# Table of volume per atom and density for crystals of space group P6_3/mcm

For 10 crystals of space group P6_3/mcm the volume per atom and density were computed with PET-OMat-S, using UPET 0.3.1, and the results are listed below. Unlike the other columns, the mean atomic mass does not depend on the calculations. It is given by the formula.

```
crystal,volume per atom (Å³),mean atomic mass (u),density (g/cm³)
Hf5Ge3,19.20,138.8,12.001
Ti5Ge3,16.23,57.2,5.849
Mn5Ge3,13.74,61.6,7.443
Ti5Si3,15.48,40.4,4.339
Ti5Sn3,19.23,74.4,6.426
Sc5Pb3,24.62,105.8,7.136
Zr5AgSb3,21.58,103.3,7.943
Ta5C3,12.66,117.6,15.428
V5Si3,13.26,42.4,5.308
Nb5Si3,16.50,68.6,6.902
```

The highest density in the table belongs to Ta5C3 (15.428 g/cm³), and the lowest to Ti5Si3 (4.339 g/cm³). If you compare densities and mean atomic masses, the crystals with the higher densities mostly also have the higher mean atomic masses. The trend does not hold everywhere. Mn5Ge3 has a higher density than Ti5Sn3 (7.443 g/cm³ vs. 6.426 g/cm³), and still its mean atomic mass (61.6 u) is lower than that of Ti5Sn3 (74.4 u). Heavier atoms do not make Ti5Sn3 denser here, because they take up more room than those of Mn5Ge3: 19.23 Å³ per atom against 13.74 Å³. Density is mean atomic mass over volume per atom, and in this case the larger volume wins out. Among the crystals, 3 contain silicon. Their average density is 5.516 g/cm³, against 8.889 g/cm³ for the rest of the table. In Ti5Si3 4.339 g/cm³, Ti5Ge3 5.849 g/cm³, Ti5Sn3 6.426 g/cm³, where only one element moves down its group, the density goes up at each step.